**Table of change in volume per atom, distance to the site's neighbours and substitution energy for point defects in crystals that contain sulfur**

The table contains 9 point defects in crystals that contain sulfur together with their change in volume per atom, distance to the site's neighbours and substitution energy, which were calculated with r2SCAN+D3(BJ) in the unnamed plane-wave code.

| crystal | crystal structure | defect | change in volume (%) | mean distance to neighbours (Å) | substitution energy (eV) |
|---|---|---|---|---|---|
| HgS | zinc blende | Au-doped, cell of 54 atoms | -0.65 | 2.4598 | 1.3 |
| CuSbS2 | Pnma | Pt-doped, cell of 32 atoms | 1.64 | 2.4660 | 1.1 |
| HfSeS | P-3m1 | Br-doped, cell of 48 atoms | -0.20 | 2.7727 | -0.1 |
| Zn2In2S5 | R3m | P-doped, cell of 36 atoms | 0.28 | 2.2433 | 2.4 |
| SnS2 | R-3m | Sc-doped, cell of 36 atoms | -1.51 | 2.5704 | -2.5 |
| CdCu2SiS4 | Pmn2_1 | Ge-doped, cell of 32 atoms | 0.88 | 2.2312 | 1.0 |
| Sb2S3 | Pnma | Pb-doped, cell of 40 atoms | -0.01 | 2.8041 | 0.1 |
| SiS2 | P2_1/c | In-doped, cell of 36 atoms | 1.91 | 2.4577 | 2.0 |
| Pt2Sn3S10 | C2/m | Br-doped, cell of 45 atoms | 0.80 | 2.8401 | 0.5 |

Of all the crystals in the table, Br-doped Pt2Sn3S10 had the largest distance to the site's neighbours (2.8401 Å), and Ge-doped CdCu2SiS4 had the smallest distance to the site's neighbours (2.2312 Å). I found that a higher substitution energy usually went together with a smaller distance to the site's neighbours. This did not hold for Br-doped Pt2Sn3S10 and Sc-doped SnS2. The substitution energy of Br-doped Pt2Sn3S10 was higher, 0.5 eV against -2.5 eV, yet its distance to the site's neighbours was larger, 2.8401 Å against 2.5704 Å.